# Longitudinal speed of sound, Fermi velocity, density of states near the Fermi level and shear modulus of crystals that contain lead

We calculated the longitudinal speed of sound, Fermi velocity, density of states near the Fermi level and shear modulus of 6 crystals that contain lead with PBEsol, using VASP 6.6.1. The results are summarized in the table.

| crystal | structure | longitudinal speed of sound (km/s) | mean Fermi velocity (×10⁵ m/s) | DOS within 0.2 eV of the Fermi level (states/eV per atom) | shear modulus (GPa) |
|---|---|---|---|---|---|
| Ac2ZnPb | Heusler | 2.66 | 3.551 | 0.96 | 15.7 |
| SnPb | P4/mmm | 2.65 | 12.029 | 0.59 | 11.4 |
| ZnNi2Pb | Heusler | 3.70 | 5.927 | 0.55 | 19.7 |
| RhPb | R-3m | 3.59 | 6.373 | 0.52 | 34.6 |
| PtPb2 | fluorite | 2.79 | 8.746 | 0.49 | 16.0 |
| SiPb2 | fluorite | 2.54 | 7.940 | 0.42 | 6.3 |

Crystals with a higher shear modulus tend to have a higher longitudinal speed of sound as well. Compare RhPb with ZnNi2Pb: the shear modulus is 34.6 GPa for RhPb and 19.7 GPa for ZnNi2Pb, so RhPb has the higher shear modulus. Its longitudinal speed of sound, however, is lower, 3.59 km/s against 3.70 km/s. Of all entries, SiPb2 shows the lowest longitudinal speed of sound, 2.54 km/s, while ZnNi2Pb shows the highest, 3.70 km/s.